We now look at 8 crystals that contain nitrogen. Their band gaps, as given below, come from G0W0@LDA calculations carried out in ABINIT 10.8.3. Before these calculations, the structures were relaxed with a different method, PBEsol. Unlike the other columns, the mean atomic mass needs no calculation of the crystal. The formula fixes it.

```
crystal              mean atomic mass (u)  band gap (eV)
NaHfCuN2 (P-4m2)                    58.61           1.04
ZrNF (half-Heusler)                 41.41           4.62
AlGa2N3 (P3m1)                      34.74           3.68
ScGaN2 (P3m1)                       35.67           3.19
AlN (wurtzite)                      20.49           5.85
AlIn2N3 (P3m1)                      49.77           0.94
AlN (rock salt)                     20.49           6.05
ScN (P6_3/mmc)                      29.48           1.57
```

AlN (rock salt) has the largest band gap of the table, 6.05 eV. At the other end is AlIn2N3, with 0.94 eV. There is a general tendency for the mean atomic mass to be lower in crystals whose band gap is larger. An exception appears with ZrNF and ScN. The mean atomic mass of ZrNF is higher (41.41 u, against 29.48 u for ScN), even though ZrNF has the larger band gap (4.62 eV, against 1.57 eV).